This table lists the electron affinity, minimum direct gap, surface energy and mean nearest-neighbour distance of 9 films with (001) faces. We calculate all values with PBE in the unnamed code.

| crystal | crystal structure | film | electron affinity (eV) | minimum direct gap (eV) | surface energy (J/m²) | mean nearest-neighbour distance (Å) |
|---|---|---|---|---|---|---|
| YTaO4(001) | P2_1 | 10.8 Å | 1.12 | 2.66 | 1.671 | 2.029 |
| MoPbO4(001) | I4_1/a | 12.3 Å | 4.40 | 2.87 | 0.210 | 1.907 |
| RbF(001) | rock salt | 14.4 Å | 0.82 | 4.88 | 0.146 | 2.834 |
| AgReO4(001) | I4_1/a | 5.8 Å | 5.00 | 2.54 | 0.134 | 1.867 |
| TiO2(001) | Pnma | 18.1 Å | 4.08 | 2.71 | 0.733 | 1.848 |
| MgSiO3(001) | C2/m | 16.7 Å | 3.35 | 2.68 | 1.437 | 1.705 |
| MgGeO3(001) | C2/m | 22.9 Å | 4.81 | 1.44 | 1.212 | 1.815 |
| SnF2(001) | P4_12_12 | 10.7 Å | 2.29 | 3.31 | 0.131 | 2.103 |
| RbBiO2(001) | C2/c | 5.0 Å | 2.00 | 2.41 | 0.218 | 2.243 |

A larger electron affinity generally goes with a smaller mean nearest-neighbour distance in this table. AgReO4(001) and MgSiO3(001) run against this tendency: AgReO4(001) has the larger electron affinity (5.00 eV against 3.35 eV), yet its mean nearest-neighbour distance is larger (1.867 Å against 1.705 Å). RbF(001) has the largest mean nearest-neighbour distance in the table, at 2.834 Å, and MgSiO3(001) has the smallest, at 1.705 Å.